Minimum direct gaps: results for crystals that contain lithium

This table covers 9 crystals that contain lithium. Listed are minimum direct gaps, calculated at the LDA level with GPAW. The calculations used structures previously relaxed with PBEsol. The mean atomic mass is not a calculated result. It follows from the formula.

| crystal | structure | mean atomic mass (u) | minimum direct gap (eV) |
|---|---|---|---|
| Li2AlGaO4 | Pmn2_1 | 21.82 | 3.779 |
| LiGaO2 | R3m | 27.17 | 0.831 |
| Li2TaNbO6 | P4/m | 38.37 | 2.317 |
| LiO | C2/m | 11.47 | 2.781 |
| Li3AsO4 | Pmn2_1 | 19.97 | 4.511 |
| LiC | I4_1/acd | 9.48 | 3.422 |
| Li3BiO4 | Pmn2_1 | 36.72 | 1.298 |
| Li3PO4 | Pmn2_1 | 14.47 | 6.080 |
| Li3SbO4 | Pmn2_1 | 25.82 | 2.696 |

In most pairs of crystals, the one with the larger minimum direct gap has the lower mean atomic mass. Compare Li2AlGaO4 and LiO: Li2AlGaO4 has the larger minimum direct gap (3.779 eV, 2.781 eV), yet its mean atomic mass of 21.82 u is higher than that of LiO, 11.47 u.